Single layers: minimum direct gap and in-plane Young's modulus

We calculated the minimum direct gap and in-plane Young's modulus of 9 single layers with LDA in CP2K, and the table summarizes the results.

```
crystal	minimum direct gap (eV)	in-plane Young's modulus (N/m)
MgO	3.838	126
ZnO	3.189	60
ScSnSbTe4	0.530	82
ScSnSbSe4	0.820	95
AlS	3.029	39
GaInSeS	2.036	68
AlTe	1.927	24
AlSe	2.672	33
ZnCdBr4	3.404	34
```

For this set of crystals, the minimum direct gap does not follow the in-plane Young's modulus in any obvious way.